The density of states near the Fermi level and Fermi velocity reported here for 8 crystals that contain carbon are calculated values. They were obtained with VASP 6.6.1, using revTPSS. All calculations were performed on structures previously relaxed with r2SCAN. The column for the mean atomic mass contains no calculated results, since this quantity is determined by the formula.

```
crystal  structure  DOS within 0.2 eV of the Fermi level (states/eV per atom)  mean atomic mass (u)  mean Fermi velocity (×10⁵ m/s)
V2SiC         R-3m                                                        1.0                  35.5                             2.8
TiMoCN         R3m                                                        0.4                  42.5                             5.3
ZrNbSiC        R3m                                                        0.7                  56.1                             3.2
Nb2SiC        R-3m                                                        0.6                  56.5                             4.5
TiWSiC        Pmm2                                                        0.7                  68.0                             2.6
TiWSiC         R3m                                                        0.7                  68.0                             3.7
TaVSiC         R3m                                                        0.9                  68.0                             3.5
ZrTaSiC        R3m                                                        0.7                  78.1                             3.9
```

In general, a higher Fermi velocity is accompanied by a lower density of states near the Fermi level. An exception to this trend is TaVSiC: its Fermi velocity is higher than that of TiWSiC (Pmm2) (3.5 ×10⁵ m/s vs 2.6 ×10⁵ m/s), yet its density of states near the Fermi level is higher (0.9 states/eV per atom vs 0.7 states/eV per atom). Among the crystals in the table, 3 contain titanium. Their mean density of states near the Fermi level is 0.6 states/eV per atom, while that of the others is 0.8 states/eV per atom. Of the crystals listed, V2SiC has the highest density of states near the Fermi level (1.0 states/eV per atom) and TiMoCN the lowest density of states near the Fermi level (0.4 states/eV per atom).